Listed below are the layer spacing, minimum direct gap, mean nearest-neighbour distance and effective electron mass of 9 sheets that contain bromine, as obtained from calculations at the r2SCAN+D3(BJ) level with VASP.

```
crystal       layer spacing (Å)  minimum direct gap (eV)  mean nearest-neighbour distance (Å)  electron mass (mₑ)
Bi2BrClO2                7.9267                     3.29                                 2.58               0.273
ZrBrN                    8.7156                     2.24                                 2.35               0.339
ZnCdBr2Cl2               6.1238                     4.09                                 2.55               0.357
Cd3Br4Cl2                6.2460                     3.92                                 2.71               0.359
ZrHf2TiBr4N4             8.6097                     1.49                                 2.27               0.374
BiBr3                    6.4647                     3.27                                 2.88               0.521
InBr3                    6.3831                     3.42                                 2.69               0.530
AuBr                     6.3139                     2.07                                 2.48               0.823
NbSeSBr2                 6.4890                     1.36                                 2.46               0.995
```

The largest minimum direct gap in the table belongs to ZnCdBr2Cl2, with 4.09 eV. At the other end of the range lies NbSeSBr2, with 1.36 eV. On the whole, a larger minimum direct gap is accompanied by a larger mean nearest-neighbour distance. An exception is ZnCdBr2Cl2. Its minimum direct gap (4.09 eV) is larger than that of BiBr3 (3.27 eV), yet its mean nearest-neighbour distance, 2.55 Å, is smaller than the 2.88 Å of BiBr3. Averaged over the 3 crystals that contain chlorine, the minimum direct gap is 3.77 eV. The remaining crystals average 2.31 eV.